The table below holds the minimum direct gap and volume per atom of 12 crystals that contain carbon, obtained from rVV10 calculations performed in the unnamed code.

```
crystal	structure	minimum direct gap (eV)	volume per atom (Å³)
H3C4O	P2_1/c	2.68	9.878
H3C4S2NO	P-1	1.10	12.165
CdH6C2	P2_1/c	3.61	10.312
AgCNO	Cmcm	2.09	15.305
H8C13O	P2/c	2.44	9.333
H17C20N2ClO4	P1	3.15	9.661
AuC2N3	Cmcm	2.18	14.181
H2C3S2	P2_1/c	1.23	13.574
RuC3Br2O3	C2/m	2.08	19.265
Te2C	Pnma	0.71	33.564
H8Se3C16	P2_12_12_1	2.58	11.688
H4CN2O	Pnma	4.89	8.109
```

- At the extremes of volume per atom lie Te2C, with 33.564 Å³, and H4CN2O, with 8.109 Å³.
- A larger minimum direct gap mostly goes with a smaller volume per atom.
- CdH6C2 departs from this trend: its minimum direct gap of 3.61 eV exceeds the 2.44 eV of H8C13O, yet its volume per atom of 10.312 Å³ is larger than the 9.333 Å³ of H8C13O.
- For the 8 crystals that contain hydrogen, the volume per atom averages 10.590 Å³, compared with 20.579 Å³ for the rest.